Using MACE 0.3.16 at the MACE-MPA-0 level, I obtained the Debye temperature, mean nearest-neighbour distance and shear modulus for 10 crystals that contain oxygen, as tabulated below.

```
crystal	elastic Debye temperature (K)	mean nearest-neighbour distance (Å)	shear modulus (GPa)
Be3CoO4 (Amm2)	675.13	1.66	62.5
LaYAl2O6 (Imm2)	645.70	2.00	108.0
WO3 (ReO3 type)	559.13	1.93	112.7
LaY7H8O8 (P4mm)	524.94	2.29	66.7
Li4TaNb3O12 (R3)	494.97	1.94	56.6
CrCu2O4 (Imma)	394.61	1.96	36.4
GdV2BiO8 (I-4m2)	340.77	1.85	34.9
Ba2TaBiO6 (C2/m)	301.67	2.20	40.4
CsLiTaNbO6 (R3m)	284.42	2.02	25.1
LiTaO3 (Cmcm)	225.71	1.93	14.3
```

In terms of shear modulus, WO3 (112.7 GPa) and LiTaO3 (14.3 GPa) mark the two ends of the set. In general, the shear modulus is higher where the Debye temperature is higher, although the trend is not strict. An exception: Be3CoO4 has a higher Debye temperature than WO3 (675.13 K against 559.13 K), yet its shear modulus of 62.5 GPa is lower than the 112.7 GPa of WO3. The mean shear modulus is 34.1 GPa for the 4 crystals that contain tantalum and 70.2 GPa for those that do not.